For 11 point defects in crystals that contain indium, the maximum shift of a host atom and defect formation energy were determined by calculation. The method was MACE-MPA-0 and the code was MACE.

| crystal | crystal structure | defect | max. shift of a host atom (Å) | defect formation energy (eV) |
|---|---|---|---|---|
| AlIn3O6 | R3 | Li interstitial, cell of 41 atoms | 0.331 | −0.7 |
| AlGaIn2O6 | P-6m2 | Ga-on-In antisite, cell of 30 atoms | 0.133 | −0.4 |
| Ti2InC | P6_3/mmc | Ti-on-In antisite, cell of 32 atoms | 0.035 | 0.9 |
| Sc4InN5 | R-3m | O interstitial, cell of 31 atoms | 0.664 | 0.2 |
| Al2In3As5 | Cm | Al interstitial, cell of 31 atoms | 0.148 | 1.9 |
| GaIn3P4 | P-43m | H interstitial, cell of 33 atoms | 0.696 | 1.0 |
| MgGaInO4 | R3m | Mg vacancy, cell of 27 atoms | 0.164 | 8.1 |
| ScZnInO4 | R3m | Cu interstitial, cell of 29 atoms | 0.255 | 2.8 |
| Sc3InN4 | Cmmm | N vacancy (next to 1 In and 5 Sc), cell of 31 atoms | 0.159 | 3.3 |
| La3Sc2InN6 | P3m1 | N vacancy (site 1 of 6), cell of 35 atoms | 0.256 | 1.0 |
| Al3InP4 | I-42m | In-on-Al antisite (site 2 of 2), cell of 32 atoms | 0.139 | 1.0 |

Across the table, the defect formation energy spans from −0.7 eV in the Li interstitial in AlIn3O6 up to 8.1 eV in the Mg vacancy in MgGaInO4. Comparison of the maximum shift of a host atom with the defect formation energy reveals no consistent trend across these crystals. Energies are quoted for neutral defects, with the pure elements serving as the reference for exchanged atoms.